### Results for point defects in crystals that contain molybdenum: distance to the site's neighbours and change in volume per atom

We calculated distance to the site's neighbours and change in volume per atom for 11 point defects in crystals that contain molybdenum. The runs used rev-vdW-DF2 in Quantum ESPRESSO 7.5. Results are in the table.

```
crystal	crystal structure	defect	mean distance to neighbours (Å)	change in volume (%)
CrMoSe2S2	P3m1	12.5% P	2.414	-2.611
NbMoTe4	P-6m2	25% Sb, +2.4% biaxial strain in the (0001) plane	2.761	-1.003
TiMoTe4	P-6m2	Sb-doped, cell of 24 atoms	2.764	-0.535
TaMo3S8	P-6m2	P-doped, cell of 36 atoms	2.427	-0.418
TiMoS4	P-6m2	25% Nb	2.444	0.371
MoTeSe	P3m1	25% Nb	2.603	1.332
Mo2Te3S	P3m1	Sb-doped, cell of 24 atoms	2.746	1.796
W3MoTe2Se6	P3m1	Sb-doped, cell of 36 atoms	2.889	2.185
WMoTe2S2	P3m1	Sb-doped, cell of 24 atoms	2.836	3.558
Mo4Te6SeS	Pm	In-doped, cell of 24 atoms	2.981	3.615
MoSe2	P6_3/mmc	Bi-doped, cell of 24 atoms	2.775	4.708
```

The trend is positive. Crystals whose change in volume per atom is larger usually show a larger distance to the site's neighbours. An exception: TiMoS4 with 25% Nb has a larger change in volume per atom than NbMoTe4 with 25% Sb (0.371 %, -1.003 %), but a smaller distance to the site's neighbours (2.444 Å, 2.761 Å).

MoTeSe with 25% Nb and Sb-doped TiMoTe4 are another exception. MoTeSe with 25% Nb has the larger change in volume per atom (1.332 % against -0.535 %), but its distance to the site's neighbours is smaller (2.603 Å against 2.764 Å). For crystals that contain tellurium (7 of them), the average distance to the site's neighbours is 2.797 Å. For the others it is 2.515 Å.